**Table: volume per atom and density of crystals of space group I4/mmm**

The following table covers 10 crystals of space group I4/mmm. It shows their calculated volume per atom and density, obtained with HSE06 in the unnamed code. Unlike the other columns, the mean atomic mass was not computed. It is simply read off from the formula.

```json
[
  {"crystal": "Hf6Ta", "mean atomic mass (u)": 178.8, "volume per atom (Å³)": 22.259, "density (g/cm³)": 13.342},
  {"crystal": "Ba2Fe2H2Se2O", "mean atomic mass (u)": 62.5, "volume per atom (Å³)": 19.140, "density (g/cm³)": 5.420},
  {"crystal": "TaNbGe", "mean atomic mass (u)": 115.5, "volume per atom (Å³)": 17.188, "density (g/cm³)": 11.158},
  {"crystal": "TaW5Mo2", "mean atomic mass (u)": 161.5, "volume per atom (Å³)": 15.911, "density (g/cm³)": 16.856},
  {"crystal": "MoGe2", "mean atomic mass (u)": 80.4, "volume per atom (Å³)": 14.837, "density (g/cm³)": 8.998},
  {"crystal": "Ir", "mean atomic mass (u)": 192.2, "volume per atom (Å³)": 14.461, "density (g/cm³)": 22.072},
  {"crystal": "V2Ga", "mean atomic mass (u)": 57.2, "volume per atom (Å³)": 13.624, "density (g/cm³)": 6.972},
  {"crystal": "Al4Co2AgRu", "mean atomic mass (u)": 54.3, "volume per atom (Å³)": 12.744, "density (g/cm³)": 7.081},
  {"crystal": "AlCu7", "mean atomic mass (u)": 59.0, "volume per atom (Å³)": 12.216, "density (g/cm³)": 8.017},
  {"crystal": "Sr2SiO4", "mean atomic mass (u)": 38.2, "volume per atom (Å³)": 11.943, "density (g/cm³)": 5.310}
]
```

- Ir has the highest density in the table, 22.072 g/cm³. At the other end, Sr2SiO4 has the lowest density, 5.310 g/cm³.
- On the whole, a higher mean atomic mass goes with a higher density in this table. A few crystals may not follow this.
- Ba2Fe2H2Se2O and Al4Co2AgRu go against this tendency. Ba2Fe2H2Se2O has the higher mean atomic mass of the two (62.5 u and 54.3 u), but its density of 5.420 g/cm³ is lower than that of Al4Co2AgRu, which is 7.081 g/cm³.
- The atoms of Ba2Fe2H2Se2O are heavier than those of Al4Co2AgRu, yet Ba2Fe2H2Se2O is the less dense of the two. The reason is that they take up more room, 19.140 Å³ per atom against 12.744 Å³. Density is the mean atomic mass divided by the volume per atom, so the extra room more than makes up for the heavier atoms.
- Averaged over the 3 crystals that contain tantalum, the density is 13.785 g/cm³. Averaged over all other crystals, it is 9.124 g/cm³.